**Results for crystals of space group I4/mmm: shear modulus and elastic constant C12**

Below are 11 crystals of space group I4/mmm with their shear modulus and elastic constant C12. All values were calculated with MACE-MPA-0 in MACE 0.3.16.

| crystal | shear modulus (GPa) | C12 (GPa) |
|---|---|---|
| NaYBi | 23 | 32 |
| TiMn4Al8 | 72 | 29 |
| Si | 33 | 56 |
| Hf2WC3 | 209 | 215 |
| Pb3Te2S | 20 | 36 |
| Hf4VC5 | 183 | 154 |
| WSi2 | 202 | 211 |
| In4Ag3 | 6 | 39 |
| Ca2ZnCl2O2 | 29 | 84 |
| CsMn2B2 | 26 | 0 |
| Hf4TaC5 | 220 | 180 |

The shear modulus ranges from 6 GPa for In4Ag3 up to 220 GPa for Hf4TaC5. The table suggests that the shear modulus tends to be higher in crystals whose elastic constant C12 is higher, at least as a rule.

In4Ag3 has a higher elastic constant C12 than TiMn4Al8 (39 GPa against 29 GPa), but its shear modulus, 6 GPa, is lower than that of TiMn4Al8, 72 GPa. Comparing Pb3Te2S with CsMn2B2 turns up another exception. The elastic constant C12 of Pb3Te2S is higher at 36 GPa, against 0 GPa for CsMn2B2, whereas its shear modulus is lower, at 20 GPa against 26 GPa. The 3 crystals that contain hafnium have a mean shear modulus of 204 GPa, compared with 51 GPa for the rest.